Point defects in crystals that contain aluminium: defect formation energy and maximum gap near the Fermi level from calculation

Using ABINIT 10.8.3, the defect formation energy and maximum gap near the Fermi level of the 14 point defects in crystals that contain aluminium collected in this table were computed with PBEsol.

```
crystal,crystal structure,defect,defect formation energy (eV),max. gap near the Fermi level (eV)
Al2O3,R-3c,"O vacancy, cell of 39 atoms",6.98,4.1
Al2GaN3,P3m1,"Ga-on-Al antisite (site 1 of 2), cell of 24 atoms",1.75,2.9
GaAlN2,P-4m2,"Ga-on-Al antisite, cell of 32 atoms",1.76,2.7
Al3GaO6,Cm,"O vacancy (site 1 of 6), cell of 29 atoms",6.52,2.6
AlGa3O6,Cm,"O vacancy (site 5 of 6), cell of 29 atoms",4.94,2.2
ScAlGaInN4,P2/m,"Sc-on-In antisite, cell of 32 atoms",-4.63,1.9
Al7Te10,R32,"Al vacancy (site 1 of 3), cell of 33 atoms",1.04,1.2
Al6GaAs6P,Cm,"Al vacancy (site 6 of 6), cell of 27 atoms",4.15,1.1
AlInS3,P6_3/mmc,"S vacancy (4-fold site), cell of 29 atoms",1.91,1.0
AlInP2,R3m,"P-on-In antisite, cell of 28 atoms",1.69,0.8
AlIn2N3,Imm2,"Al-on-In antisite, cell of 30 atoms",-2.70,0.7
Sc5Al2N7,C2/m,"Sc vacancy (site 2 of 3), cell of 41 atoms",9.23,0.6
Al2InSb3,I-4m2,"In vacancy, cell of 29 atoms",2.33,0.6
AlGa2P3,P3m1,"P-on-Ga antisite (site 1 of 2), cell of 24 atoms",2.40,0.2
```

Within this set, the defect formation energy does not follow the maximum gap near the Fermi level in any obvious way.

The defects are neutral, and their energies refer to atoms exchanged with the pure elements.